The table lists the electron affinity, band gap and surface energy of 16 films that contain tellurium, calculated with PBEsol in Quantum ESPRESSO.

| crystal | crystal structure | film | electron affinity (eV) | band gap (eV) | surface energy (J/m²) |
|---|---|---|---|---|---|
| BaHfTe3(100) | Pnma | 16.1 Å | 4.438 | 0.717 | 0.43 |
| Cd4HgTe5(11-20) | R3m | 4.6 Å | 3.498 | 1.802 | 0.21 |
| Sb4Te5Se(010) | C2/m | 4.2 Å | 3.706 | 1.128 | 0.27 |
| MgZnHg3Te5(100) | Imm2 | 6.8 Å | 4.014 | 0.975 | 0.25 |
| CdHg4Te5(100) | I-4m2 | 9.2 Å | 4.268 | 0.681 | 0.20 |
| Pb3TeSeS(11-20) | P3m1 | 10.9 Å | 4.013 | 0.587 | 0.44 |
| GeSnSb2Te3Se2(010) | Cm | 5.9 Å | 3.745 | 0.730 | 0.16 |
| Zn4Te2SeS(11-20) | P3m1 | 8.2 Å | 3.490 | 1.976 | 0.24 |
| Ge5Te2Se2S(010) | Cm | 8.0 Å | 4.249 | 0.491 | 0.29 |
| ZnCdHgTe3(010) | Imm2 | 4.5 Å | 3.605 | 1.544 | 0.21 |
| Pb2TeS(010) | C2/m | 17.6 Å | 3.923 | 0.749 | 0.32 |
| Cd2TeSe(11-20) | R3m | 4.5 Å | 3.629 | 1.908 | 0.24 |
| GaAuTeSe(11-20) | R3m | 8.6 Å | 4.292 | 0.860 | 0.14 |
| Pb4TeSeS2(100) | C2/m | 21.1 Å | 4.625 | 0.533 | 0.50 |
| Zn2HgTe2Se(11-20) | P3m1 | 6.4 Å | 3.872 | 1.371 | 0.23 |
| Pb5TeSe2S2(11-20) | R-3m | 8.6 Å | 3.648 | 1.075 | 0.35 |

The band gap and the electron affinity tend to move in opposite directions. Where the band gap is larger, the electron affinity is mostly smaller. Compare GaAuTeSe(11-20) and Pb3TeSeS(11-20). The band gap is 0.860 eV for GaAuTeSe(11-20) and 0.587 eV for Pb3TeSeS(11-20), and the electron affinity is 4.292 eV for GaAuTeSe(11-20) and 4.013 eV for Pb3TeSeS(11-20). The crystal with the larger band gap thus has the larger electron affinity, against the tendency. Averaged over the 4 crystals that contain cadmium, the band gap is 1.484 eV. Over the remaining crystals it is 0.933 eV.